## Films with (100) faces: minimum direct gap and electron affinity

For 11 films with (100) faces, the table gives the minimum direct gap and electron affinity as calculated with HSE06@PBE in GPAW. Before these calculations, the crystal structures had been relaxed with PBE.

| crystal | crystal structure | film | minimum direct gap (eV) | electron affinity (eV) |
|---|---|---|---|---|
| Al2GaAs3(100) | Imm2 | 6.1 Å | 1.4 | 4.696 |
| In2SeS(100) | Pmn2_1 | 6.1 Å | 1.4 | 4.522 |
| GaIn2P3(100) | I-4m2 | 6.1 Å | 1.6 | 4.431 |
| GaIn2AsP2(100) | Imm2 | 6.2 Å | 1.6 | 4.344 |
| Ga2SeS2(100) | Imm2 | 7.5 Å | 3.3 | 3.638 |
| SiGeO4(100) | P2_1 | 4.4 Å | 6.2 | 3.601 |
| KMgAs(100) | P4/nmm | 6.9 Å | 1.3 | 2.867 |
| MgF2(100) | – | 9 Å, F at the surface | 8.7 | 2.756 |
| LaLuS3(100) | P2_1/m | 6.9 Å | 3.4 | 2.700 |
| KAlF4(100) | I-4m2 | 18.3 Å | 8.3 | 2.458 |
| HfO2(100) | P4_2/nmc | 12.6 Å | 5.3 | 1.474 |

The largest electron affinity belongs to Al2GaAs3(100) at 4.696 eV, the smallest electron affinity to HfO2(100) at 1.474 eV. In most cases, a crystal with a larger minimum direct gap has a smaller electron affinity.

Compare GaIn2P3(100) and KMgAs(100): the minimum direct gap of GaIn2P3(100) is larger (1.6 eV against 1.3 eV), but its electron affinity is larger (4.431 eV against 2.867 eV). The 3 crystals that contain indium have a mean electron affinity of 4.432 eV, the others one of 3.024 eV.